Crystals with the wurtzite structure: band gaps

The table covers 11 crystals with the wurtzite structure. Its columns give the band gaps, as calculated with HSE06+D3(BJ) in VASP 6.6.1. All structures were first relaxed with PBEsol. The values were then calculated on these structures. The column for mean atomic mass is taken from the formula of each crystal. It is not a calculated result.

| crystal | mean atomic mass (u) | band gap (eV) |
|---|---|---|
| InSb | 118.3 | 0.452 |
| CdSe | 95.7 | 1.644 |
| InAs | 94.9 | 0.514 |
| MgTe | 76.0 | 3.281 |
| AlSb | 74.4 | 1.669 |
| InP | 72.9 | 1.579 |
| CdO | 64.2 | 1.119 |
| MgSe | 51.6 | 3.650 |
| GaN | 41.9 | 3.241 |
| AlN | 20.5 | 5.562 |
| MgO | 20.2 | 5.095 |

The smallest band gap is found for InSb, with 0.452 eV. The largest is found for AlN, with 5.562 eV. The band gap and the mean atomic mass tend to move in opposite directions. A larger band gap usually goes with a lower mean atomic mass. The tendency does not hold for MgTe and CdO. The band gap of MgTe is larger: 3.281 eV against 1.119 eV. But its mean atomic mass is higher: 76.0 u against 64.2 u. The series InP 1.579 eV, InAs 0.514 eV, InSb 0.452 eV shows a steady fall in the band gap down the group. The table holds 3 crystals that contain indium. The mean band gap is 0.848 eV for these and 3.158 eV for the rest.